### Point defects in crystals that contain ruthenium, density of states near the Fermi level and maximum atomic spin moment

The following 8 point defects in crystals that contain ruthenium are listed with their density of states near the Fermi level and maximum atomic spin moment, as calculated in VASP with PBE.

```
crystal	crystal structure	defect	DOS within 0.4 eV of the Fermi level (states/eV per atom)	max. spin moment of an atom (μB)
Sr2NbRuO6	I4/m	O vacancy (6-fold site), cell of 29 atoms	0.32	1.2
Ba3ZrRu2O9	P6_3/mmc	Pb-doped, cell of 30 atoms	0.41	0.6
Al3CoNiRu	P3m1	16.7% Pd	0.48	0.1
Al6Co5Ru	P4/mmm	Mn-doped, cell of 24 atoms	0.48	2.2
Al4CuRu	P4/nmm	Mn-doped, cell of 24 atoms	0.50	2.5
TiIr2RuO8	Pmmm	Ir vacancy (site 1 of 2), cell of 23 atoms	0.56	0.3
Au4Ru	R-3m	25% Pt, +1.5% biaxial strain in the (0001) plane	0.67	0.9
CoNiRu	P3m1	11.1% Au	1.45	1.7
```

Of the crystals listed, Mn-doped Al4CuRu has the largest maximum atomic spin moment and Al3CoNiRu with 16.7% Pd the smallest. The data show no clear dependence of maximum atomic spin moment on density of states near the Fermi level. Of the crystals listed, 3 contain oxygen. Their mean maximum atomic spin moment is 0.7 μB, against 1.5 μB for the others.